Calculated lattice parameter a, elastic constant C33 and density of crystals of space group P4mm that contain phosphorus

For 12 crystals of space group P4mm that contain phosphorus, the lattice parameter a, elastic constant C33 and density were computed with PET-OMat-S. The program used was UPET 0.3.1. The table summarises the results.

| crystal | a (Å) | C33 (GPa) | density (g/cm³) |
|---|---|---|---|
| MgZn2SbP | 4.0183 | 63 | 4.562 |
| Zn2PbAsP | 4.1239 | 74 | 6.095 |
| Mn2Cu2AsP | 3.5045 | 201 | 7.262 |
| Ba2Pd4Ge3P | 4.4630 | 110 | 7.440 |
| Na2Re2AsP | 4.0019 | 66 | 7.625 |
| Co2Cu2AsP | 3.4413 | 242 | 7.897 |
| Hf2Si2PI | 3.6137 | 79 | 8.121 |
| Hf2Sn2PI | 4.0050 | 177 | 9.202 |
| Ru4GeP | 3.8100 | 491 | 9.829 |
| Ru4AsP | 3.8331 | 493 | 9.847 |
| Ru4BiP | 3.8872 | 171 | 10.918 |
| NbCrW2AsP | 3.2123 | 327 | 11.320 |

There is a general tendency for the density to be higher where the elastic constant C33 is higher. The trend does not hold for Mn2Cu2AsP and Hf2Si2PI. Although the elastic constant C33 of Mn2Cu2AsP is higher (201 GPa compared with 79 GPa), its density of 7.262 g/cm³ is lower than the 8.121 g/cm³ of Hf2Si2PI. It is useful to divide the table into two groups. For the 3 crystals that contain ruthenium, the mean elastic constant C33 is 385 GPa. For the other crystals it is 149 GPa. Among these crystals, the elastic constant C33 is highest for Ru4AsP and lowest for MgZn2SbP, with values of 493 GPa and 63 GPa respectively.